## Calculated elastic constant C44, mean nearest-neighbour distance and elastic constant C12 of crystals of space group P-6m2 that contain nitrogen

For 8 crystals of space group P-6m2 that contain nitrogen we compute the elastic constant C44, mean nearest-neighbour distance and elastic constant C12 with PBE, using CP2K, and collect the results in the table below.

| crystal | C44 (GPa) | mean nearest-neighbour distance (Å) | C12 (GPa) |
|---|---|---|---|
| Ti2BrN | 50.32 | 2.3308 | 71.8 |
| W2MoN3 | 81.38 | 2.1642 | 189.9 |
| ZnSiN2 | 110.54 | 1.9355 | 187.7 |
| ZrHfN2 | 111.32 | 2.2780 | 145.3 |
| HfNbN2 | 131.94 | 2.2367 | 167.2 |
| NbMoN2 | 154.48 | 2.2028 | 171.4 |
| WN2 | 226.82 | 1.6508 | 180.2 |
| TaNbN2 | 226.90 | 2.2260 | 200.7 |

The mean nearest-neighbour distance spans a range from 1.6508 Å for WN2 to 2.3308 Å for Ti2BrN. The table shows a general tendency for the mean nearest-neighbour distance to drop as the elastic constant C12 grows. TaNbN2 and WN2 depart from the trend. With an elastic constant C12 of 200.7 GPa, TaNbN2 exceeds WN2 (180.2 GPa), yet the mean nearest-neighbour distance of TaNbN2, 2.2260 Å, is larger than that of WN2, 1.6508 Å.